Calculated lattice parameter a, formation energy and density are given for 13 crystals of space group P-6m2 that contain tellurium, using PBE+D3(BJ) as implemented in the unnamed plane-wave code. The formula alone determines the mean atomic mass listed in the table.

```
crystal    mean atomic mass (u)  a (Å)  formation energy (eV/atom)  density (g/cm³)
ReTeS                     115.3   3.31                       -0.07              9.5
WTeS                      114.5   3.31                       -0.44              9.3
VReTe2S2                   92.7   3.36                       -0.30              7.5
ReMoTe2S2                 100.2   3.37                       -0.29              8.0
TiReTe2S2                  92.2   3.38                       -0.41              7.2
NbTeS                      84.2   3.39                       -0.77              6.5
ScNbTe4                   108.0   3.65                       -0.58              6.6
NbSbTe4                   120.8   3.68                       -0.14              7.2
YTaTe2Se2                 113.8   3.84                       -0.72              7.2
YNbTe2Se2                  99.2   3.86                       -0.78              6.3
YVTe2Se2                   92.2   3.86                       -0.71              6.0
NbSn3Te8                  122.5   3.95                       -0.10              7.0
YPTe2Se2                   88.8   4.01                       -0.48              5.6
```

The data show a tendency for lattice parameter a to be smaller where density is higher. This does not hold for YTaTe2Se2 and NbTeS: YTaTe2Se2 has the higher density (7.2 g/cm³ against 6.5 g/cm³), but its lattice parameter a is larger (3.84 Å against 3.39 Å). Among the 6 crystals that contain sulfur, the mean lattice parameter a is 3.35 Å. For all others it is 3.84 Å.

Calculations of this kind do not show whether all of these crystals can be made, and some exist only on paper.